## Computed net spin moment per atom and band gap on the k-point mesh of crystals of space group Im-3m

I ran r2SCAN calculations in VASP 6.6.1 for 8 crystals of space group Im-3m, and the table gives the resulting net spin moment per atom and band gap on the k-point mesh. Before these calculations, the structures were relaxed with a different method, PBE+U. Gaps under 0.1 eV are given as zero. For clarity, the mean atomic mass is derived from the formula and is not a calculated result.

| crystal | net moment per atom (μB) | gap on the k-point mesh (eV) | mean atomic mass (u) |
|---|---|---|---|
| Cr3AsF12 | 0.2 | 1.9 | 28.7 |
| Cr3SbF12 | 0.2 | 1.2 | 31.6 |
| Cs4Co3NiF12 | 0.1 | 1.9 | 49.8 |
| Mn3PF12 | 0.9 | 0.0 | 26.5 |
| Rb4MgCo3F12 | 0.1 | 0.0 | 38.5 |
| AlCo3F12 | 0.8 | 0.3 | 27.0 |
| Cr3BiF12 | 0.2 | 1.8 | 37.1 |
| V3SbF12 | 0.4 | 0.6 | 31.4 |

Crystals with a larger net spin moment per atom tend to have a lower mean atomic mass, although the trend is not strict. An exception is V3SbF12: its net spin moment per atom (0.4 μB) is larger than that of Cr3AsF12 (0.2 μB), yet its mean atomic mass (31.4 u) is higher than that of Cr3AsF12 (28.7 u).